## Crystals that contain hydrogen and their computed mean nearest-neighbour distance, formation energy and band gap

This table covers 8 crystals that contain hydrogen. The columns give mean nearest-neighbour distance, formation energy and band gap, calculated with r2SCAN+D3(BJ) using VASP 6.6.1.

| crystal | structure | mean nearest-neighbour distance (Å) | formation energy (eV/atom) | band gap (eV) |
|---|---|---|---|---|
| K3ZnH5 | I4/mcm | 2.12 | -0.3424 | 4.17 |
| CaAg2H2Cl2 | P4/mmm | 2.32 | -0.4586 | 0.00 |
| CaH2 | fluorite | 2.33 | -0.6709 | 0.53 |
| K2CdH2Br2 | P4/mmm | 2.58 | -0.9946 | 0.85 |
| H2O | Cmc2_1 | 1.00 | -1.0761 | 6.16 |
| As3H5O10 | P-1 | 1.31 | -1.2073 | 4.09 |
| MgH2O2 | P-3m1 | 1.19 | -1.9334 | 5.37 |
| ScHO2 | Pnma | 1.44 | -2.8796 | 5.23 |

K2CdH2Br2 has the largest mean nearest-neighbour distance in the table, at 2.58 Å. H2O has the smallest, at 1.00 Å. On the whole, the band gap drops as the mean nearest-neighbour distance rises. The tendency does not hold for K2CdH2Br2 and CaAg2H2Cl2. K2CdH2Br2 has a larger mean nearest-neighbour distance (2.58 Å vs. 2.32 Å). Its band gap is nonetheless larger (0.85 eV vs. 0.00 eV).